**Computed volumes per atom for crystals of space group P2_1/m**

Using PBE+D3(BJ) in VASP, we computed the volumes per atom of 7 crystals of space group P2_1/m. The table summarizes what came out. Note for newcomers: the mean atomic mass column comes from the chemical formula, not from the calculations.

| crystal | volume per atom (Å³) | mean atomic mass (u) |
|---|---|---|
| WMoTe4 | 24.439 | 131.7 |
| Bi2TeSeS | 29.061 | 131.3 |
| MoSnTe4 | 26.789 | 120.8 |
| ZrHfSe4 | 24.300 | 97.6 |
| MoSnSe4 | 22.574 | 88.4 |
| MoSnS4 | 19.895 | 57.1 |
| Al4O3 | 12.163 | 22.3 |

- The table shows a positive tendency between volume per atom and mean atomic mass. A larger volume per atom mostly comes with a higher mean atomic mass.
- Bi2TeSeS and WMoTe4 go against this tendency. The volume per atom of Bi2TeSeS (29.061 Å³) is larger than that of WMoTe4 (24.439 Å³), yet its mean atomic mass (131.3 u) is lower than the mean atomic mass of WMoTe4 (131.7 u).
- Splitting the table by whether the crystals contain tellurium gives a mean volume per atom of 26.763 Å³ for those 3 crystals and 19.733 Å³ for the rest.
- The volume per atom spans a range from 12.163 Å³ for Al4O3 up to 29.061 Å³ for Bi2TeSeS.